We calculated the Fermi velocity and density of states near the Fermi level of 14 crystals that contain iridium with PBE, using FLEUR. The results are collected in the table. The calculations used structures that had first been relaxed with PBEsol. The mean atomic mass in the table is not a result of the calculations. It follows directly from the formula.

\begin{tabular}{lrrrr}
\hline
crystal & structure & mean Fermi velocity (×10⁵ m/s) & DOS within 0.2 eV of the Fermi level (states/eV per atom) & mean atomic mass (u) \\
\hline
GaCu2Ir & Heusler & 6.82 & 0.449 & 97.3 \\
IrRu & C2/m & 6.44 & 0.911 & 146.6 \\
Lu2NiIr & Heusler & 6.41 & 0.489 & 150.2 \\
IrRu3 & P-6m2 & 6.13 & 0.754 & 123.9 \\
PtIrWMo & Pmm2 & 5.33 & 0.506 & 166.8 \\
Ag3Ir & P-6m2 & 4.90 & 0.674 & 129.0 \\
CoIrRuW & Pmmm & 4.74 & 0.517 & 134.0 \\
Cu3Ir & C2/m & 3.77 & 0.678 & 95.7 \\
NiIr & R-3m & 3.51 & 1.508 & 125.5 \\
PtIr & WC type & 3.38 & 1.675 & 193.7 \\
Ti2AlIr & P4/mmm & 3.12 & 1.002 & 78.7 \\
Co3Ir & Pmm2 & 2.69 & 1.137 & 92.3 \\
CuPtIr & half-Heusler & 2.40 & 1.819 & 150.3 \\
Ni3Ir & Pmm2 & 1.83 & 1.708 & 92.1 \\
\hline
\end{tabular}

Of the crystals in the table, CuPtIr has the highest density of states near the Fermi level (1.819 states/eV per atom) and GaCu2Ir the lowest (0.449 states/eV per atom). As a rule, the density of states near the Fermi level is lower where the Fermi velocity is higher, though the rule is not strict. Compare IrRu with CoIrRuW. The Fermi velocity of IrRu is higher (6.44 ×10⁵ m/s against 4.74 ×10⁵ m/s), while its density of states near the Fermi level is higher (0.911 states/eV per atom against 0.517 states/eV per atom), contrary to the tendency. The 3 crystals that contain platinum have a mean density of states near the Fermi level of 1.333 states/eV per atom. For the others, the mean is 0.893 states/eV per atom.